The table lists the formation energy, Fermi velocity and mean nearest-neighbour distance of 8 crystals that contain boron, calculated with r2SCAN in the unnamed code.

\begin{tabular}{lrrr}
\hline
crystal & formation energy (eV/atom) & mean Fermi velocity (×10⁵ m/s) & mean nearest-neighbour distance (Å) \\
\hline
WMoSiB (P3m1) & -0.0535 & 3.643 & 2.33 \\
Ta2B (CdI2 type) & -0.4257 & 4.124 & 2.25 \\
Ta2BP (R-3m) & -0.7107 & 4.693 & 2.35 \\
NbVBC (P3m1) & -0.5980 & 5.529 & 1.97 \\
WMoB (P3m1) & -0.1709 & 6.107 & 2.16 \\
Ir2B (antifluorite) & 0.0571 & 6.482 & 2.30 \\
BP (NiAs type) & 0.8620 & 11.195 & 2.18 \\
BAs (rock salt) & 0.9224 & 12.903 & 2.30 \\
\hline
\end{tabular}

The table shows a tendency for the Fermi velocity to increase with the formation energy. WMoSiB and NbVBC go against this tendency: WMoSiB has the higher formation energy (−0.0535 eV/atom against −0.5980 eV/atom), yet its Fermi velocity is lower (3.643 ×10⁵ m/s against 5.529 ×10⁵ m/s). The Fermi velocity ranges from 3.643 ×10⁵ m/s for WMoSiB to 12.903 ×10⁵ m/s for BAs.